## Computed density of states near the Fermi level and maximum atomic spin moment for films that contain vanadium

The density of states near the Fermi level and maximum atomic spin moment of 10 films that contain vanadium are given below. Each value is a calculated result. The calculations used r2SCAN in the unnamed code. The crystal structures were relaxed beforehand with PBE.

```
crystal	crystal structure	film	DOS within 0.2 eV of the Fermi level (states/eV per atom)	max. spin moment of an atom (μB)
VW2MoSi8(100)	–	9 Å, V at the surface	0.350	1.4
LiLaVO4(100)	P4/nmm	5.7 Å	0.244	0.8
V2SeO3(100)	–	9 Å, Se at the surface	0.303	1.2
Zr2VCoH6(010)	Amm2	3.6 Å	0.365	1.2
ZrTi3VN5(110)	I4mm	4.3 Å	0.489	1.4
V2Ni5Mo3Si5(110)	–	10 Å, V at the surface	0.726	1.9
Hf3V3Se4O8(110)	–	7 Å, Se at the surface	0.340	1.6
Ta5V2N7(11-20)	–	10 Å, V at the surface	0.165	1.2
VTeO(100)	Cmmm	12.8 Å	0.514	1.6
VO2(001)	C2/m	18.5 Å	0.327	1.0
```

The maximum atomic spin moment mostly grows with the density of states near the Fermi level. A few crystals may break this pattern. Zr2VCoH6(010) and Hf3V3Se4O8(110) go against this tendency. Zr2VCoH6(010) has the higher density of states near the Fermi level, 0.365 states/eV per atom against 0.340 states/eV per atom. Yet its maximum atomic spin moment is smaller, 1.2 μB against 1.6 μB. Of all crystals here, V2Ni5Mo3Si5(110) has the highest density of states near the Fermi level. Its value is 0.726 states/eV per atom. The lowest density of states near the Fermi level is that of Ta5V2N7(11-20), at 0.165 states/eV per atom.